Crystals of 5 elements and their calculated density and formation energy

The table below lists the density and formation energy of 10 crystals of 5 elements, calculated with PBE in VASP. It should be kept in mind that the mean atomic mass follows from the formula and is therefore not an outcome of the calculations.

```
crystal         structure  density (g/cm³)  mean atomic mass (u)  formation energy (eV/atom)
TaGePbBiO6          F-43m            8.135                  76.6                     -1.4220
LaScTaNbO8            I-4            6.337                  48.8                     -3.1139
Ti4NbRuC3N3            Pm            6.267                  38.6                     -0.8753
Li2Cu4BiAsO8         P4mm            5.592                  42.5                     -1.0633
NaSc2AgTeSe3         Pmmm            5.271                  73.2                     -1.0516
Ga4In4Sb4As3P        P3m1            5.226                  92.6                     -0.1891
Al2GaIn4BSb8           Cm            5.153                  98.0                      0.0275
Al2GaIn3Sb4As2         Cm            4.953                  92.1                     -0.1706
Ag2As2Te2SeS3          Cm            4.529                  79.6                      0.0190
ScInSiGeO7             C2            4.447                  33.9                     -2.3889
```

The mean atomic mass and the formation energy tend to increase together: crystals with a higher mean atomic mass mostly show a higher formation energy. The tendency does not hold for TaGePbBiO6 and Ti4NbRuC3N3. The mean atomic mass is 76.6 u for TaGePbBiO6 and 38.6 u for Ti4NbRuC3N3, but the formation energy of TaGePbBiO6, -1.4220 eV/atom, is lower than the -0.8753 eV/atom of Ti4NbRuC3N3. Averaged over the 3 crystals that contain scandium, the formation energy is -2.1848 eV/atom. For the others, the mean is -0.5248 eV/atom. Some of the crystals considered here exist only on paper, and calculations of this kind cannot reveal which of them can be made.